## Calculated density and mean nearest-neighbour distance of crystals of space group R-3m

The table collects the calculated density and mean nearest-neighbour distance of 10 crystals of space group R-3m, obtained with AM05 as implemented in VASP 6.6.1. The column of mean atomic masses is given by the formula of each crystal rather than by the calculations.

```
crystal    mean atomic mass (u)  density (g/cm³)  mean nearest-neighbour distance (Å)
ScAlN2                     25.0             4.26                                 2.12
Sc3AlN4                    27.2             4.32                                 2.18
CaGeN2                     35.2             3.31                                 1.90
ScInN2                     46.9             6.57                                 2.27
MgZnSe2                    61.9             5.31                                 2.67
CoNiSe2                    68.9             6.72                                 2.25
BaHgO2                     92.5             6.33                                 2.16
PbSnS2                     97.5             6.54                                 2.90
Ag                        107.9            10.73                                 2.86
Pd3Pb2Se2                 127.4            10.14                                 2.60
```

- In most cases, the density is higher where the mean nearest-neighbour distance is larger.
- An exception to this tendency is provided by MgZnSe2 and CoNiSe2: MgZnSe2 has the larger mean nearest-neighbour distance of the two (2.67 Å against 2.25 Å), yet its density (5.31 g/cm³) is lower than that of CoNiSe2 (6.72 g/cm³).
- In the comparison of PbSnS2 with Pd3Pb2Se2, a similar deviation is observed. The larger mean nearest-neighbour distance is found for PbSnS2, with 2.90 Å against 2.60 Å, while the density of PbSnS2, 6.54 g/cm³, is lower than the 10.14 g/cm³ calculated for Pd3Pb2Se2.
- Values of the mean nearest-neighbour distance range from 1.90 Å for CaGeN2 to 2.90 Å for PbSnS2.